The table below lists the change in volume per atom and distance to the site's neighbours of 7 tin-doped crystals, calculated with rev-vdW-DF2 in VASP 6.6.1.

| crystal | crystal structure | defect | change in volume (%) | mean distance to neighbours (Å) |
|---|---|---|---|---|
| WMoTe2SeS | Cm | Sn-doped, cell of 24 atoms | 2.309 | 2.82 |
| GeSb4Te7 | P-3m1 | Sn-doped, cell of 36 atoms | -0.455 | 3.14 |
| InSiTe3 | P-31m | Sn-doped, cell of 30 atoms | -0.210 | 3.09 |
| TiSe2 | CdI2 type | Sn-doped, cell of 27 atoms | 3.249 | 2.71 |
| HfTiS4 | P-3m1 | Sn-doped, cell of 24 atoms | 2.812 | 2.57 |
| Pb2SeS | P4mm | Sn-doped, cell of 32 atoms | -0.207 | 3.01 |
| ScGe2SbTe5 | P3m1 | Sn-doped, cell of 36 atoms | 0.027 | 3.15 |

Of the crystals in the table, Sn-doped ScGe2SbTe5 has the largest distance to the site's neighbours (3.15 Å) and Sn-doped HfTiS4 the smallest distance to the site's neighbours (2.57 Å). If the crystals are compared in pairs, the one with the larger distance to the site's neighbours usually has the smaller change in volume per atom. Sn-doped ScGe2SbTe5 and Sn-doped InSiTe3 go against this tendency. The distance to the site's neighbours is larger for Sn-doped ScGe2SbTe5 (3.15 Å) than for Sn-doped InSiTe3 (3.09 Å), whereas the change in volume per atom of Sn-doped ScGe2SbTe5, 0.027 %, is larger than that of Sn-doped InSiTe3, -0.210 %. The 4 crystals that contain tellurium have a mean distance to the site's neighbours of 3.05 Å, compared with 2.76 Å for the others.